## Calculated lattice parameter a, Young's modulus and maximum zone-centre phonon frequency without LO shift of crystals of space group P-4m2

We calculated the lattice parameter a, Young's modulus and maximum zone-centre phonon frequency without LO shift of 10 crystals of space group P-4m2 using PBE+D3(BJ) as implemented in CP2K 2026.2. The table below collects the values.

| crystal | a (Å) | Young's modulus (GPa) | max. phonon at Γ, no LO shift (cm⁻¹) |
|---|---|---|---|
| InAlSb2 | 4.4955 | 62.2 | 312 |
| In2PN | 3.8723 | 91.1 | 431 |
| CdHgTeS | 4.4220 | 28.1 | 246 |
| AlInAs2 | 4.1641 | 83.3 | 351 |
| B2SbAs | 3.5341 | 241.2 | 675 |
| Cd6SeS5 | 4.1876 | 42.2 | 290 |
| AlInP2 | 4.0091 | 99.3 | 419 |
| Al2PN | 3.4720 | 163.9 | 538 |
| CdHgS2 | 4.1826 | 40.4 | 277 |
| B2PN | 2.8870 | 500.1 | 926 |

- The maximum zone-centre phonon frequency without LO shift and the Young's modulus tended to go up together in this table.
- The tendency did not hold for In2PN and AlInP2. Although In2PN had the higher maximum zone-centre phonon frequency without LO shift, 431 cm⁻¹ against 419 cm⁻¹, its Young's modulus was lower (91.1 GPa against 99.3 GPa).
- No crystal in the table exceeded the Young's modulus of B2PN, which came to 500.1 GPa, and none fell below the 28.1 GPa of CdHgTeS.
- Averaged over the 3 crystals that contain nitrogen, the Young's modulus came to 251.7 GPa. For the others it was 85.2 GPa.